**Calculated effective electron mass, minimum optical phonon frequency and effective hole mass across crystals of space group Pmmm**

Calculations with PBEsol in VASP supply the effective electron mass, minimum optical phonon frequency and effective hole mass of the 10 crystals of space group Pmmm gathered in the following table.

\begin{tabular}{lrrr}
\hline
crystal & electron mass (mₑ) & min. optical phonon at Γ (cm⁻¹) & hole mass (mₑ) \\
\hline
ZrSiO4 & 0.62 & -256.44 & 2.33 \\
SnSiO4 & 0.26 & -191.82 & 1.61 \\
TaSbO5 & 0.41 & -110.90 & 1.44 \\
Sc2AlInN4 & 0.26 & -52.60 & 0.37 \\
CsPbIBrCl & 0.16 & -35.44 & 0.14 \\
NaCdHBr2 & 0.37 & 49.95 & 0.79 \\
HfSiSn2O8 & 0.28 & 73.42 & 2.01 \\
HfSiGe2O8 & 0.34 & 90.43 & 1.76 \\
HfSi2GeO8 & 0.52 & 91.22 & 1.80 \\
SiGe2SnO8 & 0.25 & 111.08 & 1.43 \\
\hline
\end{tabular}

Across the table, the effective electron mass is largest for ZrSiO4 (0.62 mₑ) and smallest for CsPbIBrCl (0.16 mₑ). Crystals with a larger effective hole mass mostly have a larger effective electron mass as well. For SnSiO4, the effective hole mass of 1.61 mₑ exceeds the 0.79 mₑ of NaCdHBr2, yet its effective electron mass is smaller, 0.26 mₑ against 0.37 mₑ, contrary to the trend. In the comparison of HfSiSn2O8 with TaSbO5, the tendency is also broken. Here HfSiSn2O8 shows the larger effective hole mass, 2.01 mₑ as opposed to 1.44 mₑ, but an effective electron mass of 0.28 mₑ that is smaller than the 0.41 mₑ of TaSbO5. Averaged over the 7 crystals that contain oxygen, the effective electron mass comes to 0.38 mₑ, while the others average 0.26 mₑ. Where the table lists a negative phonon frequency, the frequency is in fact imaginary, which shows that the structure cannot be stable in this form.